For 8 crystals that contain silicon, we calculated the minimum direct gap and mean nearest-neighbour distance with r2SCAN+D3(BJ)-ATM, using the unnamed code. The results are given below.

| crystal | minimum direct gap (eV) | mean nearest-neighbour distance (Å) |
|---|---|---|
| ThSiO4 (I4_1/amd) | 5.710 | 1.758 |
| SiGeO4 (Cmmm) | 4.128 | 1.800 |
| SiS2 (I-42d) | 3.553 | 2.134 |
| SnSiO4 (Cmmm) | 3.085 | 1.830 |
| ZrHf2Si4SnO16 (Immm) | 2.784 | 1.837 |
| HfSi2GeO8 (Pm) | 2.537 | 1.829 |
| ZrSiO4 (Cmmm) | 1.964 | 1.845 |
| RuSi (P2_13) | 0.402 | 2.375 |

Values of the minimum direct gap lie between 0.402 eV, for RuSi, and 5.710 eV, for ThSiO4. A larger minimum direct gap is, in most cases, accompanied by a smaller mean nearest-neighbour distance. SiS2 departs from this trend. Its minimum direct gap is larger than that of HfSi2GeO8 (3.553 eV against 2.537 eV), yet its mean nearest-neighbour distance is larger (2.134 Å against 1.829 Å).